Ionisation energy and electron affinity of sheets that contain antimony

This table records the ionisation energy and electron affinity obtained for 8 sheets that contain antimony. All values were calculated with LAK in VASP.

```
crystal,ionisation energy (eV),electron affinity (eV)
Sb2Se3,5.714,4.780
Sb2Te3,5.128,4.266
PbSb2Te4,5.264,4.249
B2SbN,4.595,4.244
BSb,4.407,4.112
GeBiSbTe2Se2,5.717,4.713
GeBiSbTe4,5.161,4.165
SbAsTe2Se,5.046,4.173
```

At 4.780 eV, Sb2Se3 showed the largest electron affinity of the table. BSb showed the smallest electron affinity, at 4.112 eV. Crystals with a higher ionisation energy mostly had a larger electron affinity as well. GeBiSbTe4 and B2SbN did not follow this tendency. GeBiSbTe4 had the higher ionisation energy of the two (5.161 eV against 4.595 eV), but its electron affinity of 4.165 eV was smaller than the 4.244 eV of B2SbN. Of the entries, 3 contain selenium. Their mean electron affinity was 4.555 eV, compared with 4.207 eV for the others.